Calculations with LAK in VASP yielded the maximum atomic spin moment and density of states near the Fermi level of 10 point defects in crystals that contain iron, which are listed below. These calculations were performed on structures relaxed earlier with PBE.

```json
[
  {"crystal": "Mn2FeIr", "crystal structure": "Heusler", "defect": "Ir vacancy, cell of 31 atoms", "max. spin moment of an atom (μB)": 3.50, "DOS within 0.4 eV of the Fermi level (states/eV per atom)": 1.05},
  {"crystal": "FeNi3", "crystal structure": "I4/mmm", "defect": "Ni vacancy (site 2 of 2), cell of 31 atoms", "max. spin moment of an atom (μB)": 3.21, "DOS within 0.4 eV of the Fermi level (states/eV per atom)": 0.60},
  {"crystal": "FeSe", "crystal structure": "NiAs type", "defect": "Sb-doped, cell of 32 atoms", "max. spin moment of an atom (μB)": 3.23, "DOS within 0.4 eV of the Fermi level (states/eV per atom)": 0.82},
  {"crystal": "Fe4O3F5", "crystal structure": "Amm2", "defect": "O vacancy (site 2 of 3), cell of 23 atoms", "max. spin moment of an atom (μB)": 3.99, "DOS within 0.4 eV of the Fermi level (states/eV per atom)": 0.41},
  {"crystal": "Fe3Sn", "crystal structure": "P6_3/mmc", "defect": "25% Zn", "max. spin moment of an atom (μB)": 2.82, "DOS within 0.4 eV of the Fermi level (states/eV per atom)": 0.51},
  {"crystal": "Fe8CN", "crystal structure": "Fm-3m", "defect": "12.5% Ni", "max. spin moment of an atom (μB)": 3.13, "DOS within 0.4 eV of the Fermi level (states/eV per atom)": 0.60},
  {"crystal": "FeCoMo4B4", "crystal structure": "P4/m", "defect": "25% Ga", "max. spin moment of an atom (μB)": 2.75, "DOS within 0.4 eV of the Fermi level (states/eV per atom)": 0.50},
  {"crystal": "Zr2FeCo3", "crystal structure": "R-3m", "defect": "25% Na", "max. spin moment of an atom (μB)": 2.77, "DOS within 0.4 eV of the Fermi level (states/eV per atom)": 0.69},
  {"crystal": "NaFeAs", "crystal structure": "P4/nmm", "defect": "Na vacancy, cell of 23 atoms", "max. spin moment of an atom (μB)": 2.97, "DOS within 0.4 eV of the Fermi level (states/eV per atom)": 0.54},
  {"crystal": "FeCo", "crystal structure": "CsCl type", "defect": "25% Ru", "max. spin moment of an atom (μB)": 3.15, "DOS within 0.4 eV of the Fermi level (states/eV per atom)": 0.24}
]
```

The largest maximum atomic spin moment in the table is that of the O vacancy in Fe4O3F5, at 3.99 μB, whereas FeCoMo4B4 with 25% Ga, at 2.75 μB, has the smallest. In the present data, the density of states near the Fermi level gives no reliable indication of the maximum atomic spin moment. Averaged over the 3 crystals that contain cobalt, the maximum atomic spin moment is 2.89 μB, and over the others 3.26 μB.